SevenNet-l3i5 calculations in SevenNet gave the bulk modulus, Young's modulus and elastic constant C11 listed here for 17 crystals that contain zirconium.

```json
[
  {"crystal": "Mg2ZrHfSi2 (P-3m1)", "bulk modulus (GPa)": 80.1, "Young's modulus (GPa)": 63.21, "C11 (GPa)": 101.2},
  {"crystal": "Zr4Ti4Ag3Au (I4mm)", "bulk modulus (GPa)": 113.6, "Young's modulus (GPa)": 86.63, "C11 (GPa)": 161.8},
  {"crystal": "Zr3Al3Ag2Pd (P-62m)", "bulk modulus (GPa)": 116.2, "Young's modulus (GPa)": 76.89, "C11 (GPa)": 149.4},
  {"crystal": "ZrZnP (P-62m)", "bulk modulus (GPa)": 126.0, "Young's modulus (GPa)": 71.67, "C11 (GPa)": 158.9},
  {"crystal": "Zr3N4 (I-43d)", "bulk modulus (GPa)": 136.2, "Young's modulus (GPa)": 76.03, "C11 (GPa)": 158.2},
  {"crystal": "Ba3ZrSn2O9 (P-3m1)", "bulk modulus (GPa)": 145.4, "Young's modulus (GPa)": 221.51, "C11 (GPa)": 262.2},
  {"crystal": "BaZr2PbO6 (P4/mmm)", "bulk modulus (GPa)": 149.2, "Young's modulus (GPa)": 196.25, "C11 (GPa)": 283.7},
  {"crystal": "Ba2ZrTiO6 (Fm-3m)", "bulk modulus (GPa)": 156.3, "Young's modulus (GPa)": 229.16, "C11 (GPa)": 279.4},
  {"crystal": "ZrTiNi2O6 (R3)", "bulk modulus (GPa)": 162.7, "Young's modulus (GPa)": 162.00, "C11 (GPa)": 277.5},
  {"crystal": "Zr3Co3Si2Ge (P-6)", "bulk modulus (GPa)": 165.4, "Young's modulus (GPa)": 156.18, "C11 (GPa)": 219.8},
  {"crystal": "BaNaZrTaO6 (F-43m)", "bulk modulus (GPa)": 165.8, "Young's modulus (GPa)": 210.24, "C11 (GPa)": 333.0},
  {"crystal": "ZrGe2SnO6 (P4/mmm)", "bulk modulus (GPa)": 166.2, "Young's modulus (GPa)": 148.88, "C11 (GPa)": 247.4},
  {"crystal": "ZrHfAl4C5 (R3m)", "bulk modulus (GPa)": 175.6, "Young's modulus (GPa)": 301.85, "C11 (GPa)": 350.9},
  {"crystal": "ZrCoP (P-62m)", "bulk modulus (GPa)": 176.8, "Young's modulus (GPa)": 111.79, "C11 (GPa)": 207.0},
  {"crystal": "ZrTiC2 (P4/nmm)", "bulk modulus (GPa)": 216.9, "Young's modulus (GPa)": 384.33, "C11 (GPa)": 429.4},
  {"crystal": "Zr3NbN4 (Pm-3m)", "bulk modulus (GPa)": 252.1, "Young's modulus (GPa)": 296.71, "C11 (GPa)": 482.8},
  {"crystal": "Zr4Ta3VC4N4 (P3m1)", "bulk modulus (GPa)": 259.5, "Young's modulus (GPa)": 257.65, "C11 (GPa)": 398.1}
]
```

In most cases, a crystal with a higher bulk modulus also has a higher elastic constant C11. Compare ZrCoP and BaZr2PbO6: the bulk modulus of ZrCoP is higher (176.8 GPa against 149.2 GPa), but its elastic constant C11 is lower (207.0 GPa against 283.7 GPa).

Likewise, ZrGe2SnO6 has a higher bulk modulus than Ba2ZrTiO6 (166.2 GPa against 156.3 GPa), yet its elastic constant C11 is lower, at 247.4 GPa against 279.4 GPa. Mean bulk modulus: 217.3 GPa for the 3 crystals that contain carbon, 150.9 GPa for the others. The highest bulk modulus belongs to Zr4Ta3VC4N4 at 259.5 GPa, the lowest bulk modulus to Mg2ZrHfSi2 at 80.1 GPa.